Calculated values of the density of states near the Fermi level, degree of spin polarisation near the Fermi level and maximum atomic spin moment for 8 crystals that contain manganese are summarized below. The calculations used TPSS as implemented in VASP 6.6.1. The calculations start from structures that had been relaxed with PBEsol. Unlike the other columns, the mean atomic mass is fixed by the formula and was not calculated.

\begin{tabular}{lrrrr}
\hline
crystal & DOS within 0.2 eV of the Fermi level (states/eV per atom) & degree of spin polarisation (\%) & max. spin moment of an atom (μB) & mean atomic mass (u) \\
\hline
MnFeNi6 (P4/mmm) & 0.66 & 40 & 3.3 & 57.9 \\
MnAl5Co2CuPt (Pm) & 0.45 & 10 & 1.3 & 56.6 \\
MnNi3 (Cu3Au type) & 0.88 & 5 & 3.2 & 57.8 \\
MnAl5Co2PtIr (Pm) & 0.37 & 57 & 1.1 & 69.5 \\
MnIrSb (half-Heusler) & 0.49 & 46 & 3.3 & 123.0 \\
MnFeNi3Pd3 (P-4m2) & 0.65 & 45 & 3.6 & 75.8 \\
CaMn2AsP (I4mm) & 0.49 & 23 & 1.7 & 51.2 \\
MnCoNi6 (Pmm2) & 1.11 & 61 & 3.2 & 58.3 \\
\hline
\end{tabular}

- In general, the degree of spin polarisation near the Fermi level is higher where the mean atomic mass is higher, with some exceptions.
- Compared with CaMn2AsP, MnNi3 has a higher mean atomic mass (57.8 u versus 51.2 u) but a degree of spin polarisation near the Fermi level that is lower (5 % versus 23 %), contrary to the general tendency.
- The tendency likewise fails for MnIrSb and MnCoNi6. At 123.0 u, the mean atomic mass of MnIrSb is higher than the 58.3 u of MnCoNi6, while its degree of spin polarisation near the Fermi level, at 46 %, is lower than that of MnCoNi6 (61 %).
- With almost equal mean atomic masses (57.8 u for MnNi3, 58.3 u for MnCoNi6), the two crystals still differ distinctly in degree of spin polarisation near the Fermi level: 5 % against 61 %.